**Calculated density of states near the Fermi level, distance to the site's neighbours and change in volume per atom of point defects in crystals that contain tin**

The 9 point defects in crystals that contain tin in the table are listed with their density of states near the Fermi level, distance to the site's neighbours and change in volume per atom. These were obtained from calculations with LDA in CP2K.

| crystal | crystal structure | defect | DOS within 0.4 eV of the Fermi level (states/eV per atom) | mean distance to neighbours (Å) | change in volume (%) |
|---|---|---|---|---|---|
| SnSb2Te2Se2 | R-3m | Ge-doped, cell of 28 atoms | 0.389 | 2.8095 | -1.087 |
| TiSn3Se8 | C2/m | 6.25% Sb | 0.288 | 2.7456 | 5.134 |
| Sn2TeSeS2 | P3m1 | Bi-doped, −2% biaxial strain in the (0001) plane, cell of 24 atoms | 0.276 | 2.9298 | 2.789 |
| SiSn | P3m1 | 25% Al | 0.200 | 2.5795 | 2.080 |
| Ge2Sn3 | R-3m | Bi-doped, cell of 30 atoms | 0.173 | 2.8539 | 2.312 |
| GeSn | Pm | 12.5% P | 0.142 | 2.5125 | -0.546 |
| SiGe3Sn2 | P3m1 | Ga-doped, cell of 24 atoms | 0.139 | 2.4071 | -1.945 |
| Si2GeSn | P3m1 | As-doped, cell of 32 atoms | 0.133 | 2.5469 | 0.139 |
| Si2Ge3Sn | P3m1 | B-doped, cell of 24 atoms | 0.096 | 2.1445 | -3.597 |

The largest change in volume per atom belongs to TiSn3Se8 with 6.25% Sb (5.134 %), the smallest change in volume per atom to B-doped Si2Ge3Sn (-3.597 %). Crystals with a larger change in volume per atom mostly have a larger distance to the site's neighbours as well. Compare TiSn3Se8 with 6.25% Sb with Bi-doped Ge2Sn3: the change in volume per atom is 5.134 % and 2.312 %, so TiSn3Se8 with 6.25% Sb has the larger change in volume per atom. The distance to the site's neighbours of TiSn3Se8 with 6.25% Sb (2.7456 Å) is nevertheless smaller than that of Bi-doped Ge2Sn3 (2.8539 Å). SiSn with 25% Al and Ge-doped SnSb2Te2Se2 deviate too: the larger change in volume per atom belongs to SiSn with 25% Al (2.080 %, against -1.087 % for Ge-doped SnSb2Te2Se2), but so does the smaller distance to the site's neighbours (2.5795 Å, against 2.8095 Å). Of the crystals in the table, 5 contain germanium. Their mean change in volume per atom is -0.727 %, against 2.229 % for the remaining ones.